# Surface energy and work function for films with (0001) faces

Here is what I got for 6 films with (0001) faces. The table lists their surface energy and work function, all calculated with r2SCAN in GPAW 26.7.0.

```
crystal,crystal structure,film,surface energy (J/m²),work function (eV)
Sb(0001),R-3m,11.0 Å,0.2,4.36
Te(0001),P3_221,9.9 Å,0.4,4.74
ZnAg3(0001),P6_3/mmc,11.6 Å,0.9,4.65
Al(0001),P6_3/mmc,16.5 Å,0.9,4.15
Sc3Al(0001),P6_3/mmc,5.0 Å,1.4,3.83
Ni3S2(0001),R32,7.0 Å,1.4,5.37
```

The surface energy tells you little about the work function in this table. I don't see a consistent pattern. The work function ranges from 3.83 eV for Sc3Al(0001) up to 5.37 eV for Ni3S2(0001).